I ran PET-MAD-S 1.6 calculations in UPET for 8 crystals that contain tantalum, and the table below gives the longitudinal speed of sound, volume per atom, Young's modulus and formation energy that came out of them.

```
crystal      structure  longitudinal speed of sound (km/s)  volume per atom (Å³)  Young's modulus (GPa)  formation energy (eV/atom)
HfTaC2              Pm                                5.71                  11.7                  381.2                      -0.951
Hf4Ta3C7          C2/m                                5.74                  11.8                  385.5                      -0.985
Ti2TaVSi8         C222                                7.53                  13.6                  297.1                      -0.495
TaNbPd2           Pccm                                4.50                  16.5                  127.6                      -0.357
TaNbAsP             Pc                                5.60                  16.7                  246.1                      -0.872
TaNbMo2           P2/m                                4.57                  16.8                  170.1                      -0.067
TaWGe             P3m1                                4.38                  17.0                  189.9                       0.251
Ta4InTe4Se4      F-43m                                3.01                  26.7                   39.0                      -0.675
```

Of all the crystals in the table, Hf4Ta3C7 has the highest Young's modulus, at 385.5 GPa, while Ta4InTe4Se4 has the lowest, at 39.0 GPa. The Young's modulus follows the longitudinal speed of sound fairly well, in the sense that crystals whose longitudinal speed of sound is higher mostly have a higher Young's modulus too. An example that does not follow the pattern is Ti2TaVSi8, whose longitudinal speed of sound of 7.53 km/s exceeds the 5.71 km/s of HfTaC2, while the Young's modulus of Ti2TaVSi8 (297.1 GPa) is lower than that of HfTaC2 (381.2 GPa).